Crystals that contain copper: minimum direct gap and Young's modulus

Below, 10 crystals that contain copper with their minimum direct gap and Young's modulus, each value calculated at the PBE level in the unnamed code.

| crystal | minimum direct gap (eV) | Young's modulus (GPa) |
|---|---|---|
| Ti2AlCuO6 (R3) | 1.0 | 197.95 |
| AlGaCu2O4 (P-3m1) | 1.9 | 178.82 |
| CuScO2 (P6_3/mmc) | 2.4 | 125.66 |
| NaCuO2 (C2/m) | 0.9 | 78.63 |
| AlCuSe2 (I-42d) | 0.8 | 75.05 |
| Cu2SiO3 (Cmc2_1) | 1.4 | 46.31 |
| Na12CuAgAu2O8 (Amm2) | 1.5 | 40.53 |
| Cu2O (Pn-3m) | 0.5 | 24.51 |
| CuAg3I4 (P-43m) | 1.1 | 21.33 |
| Na3CuCl4 (P-43m) | 1.8 | 11.96 |

Of all entries, CuScO2 has the largest minimum direct gap, at 2.4 eV. Cu2O has the smallest, at 0.5 eV. There is no discernible trend of Young's modulus with minimum direct gap among these entries.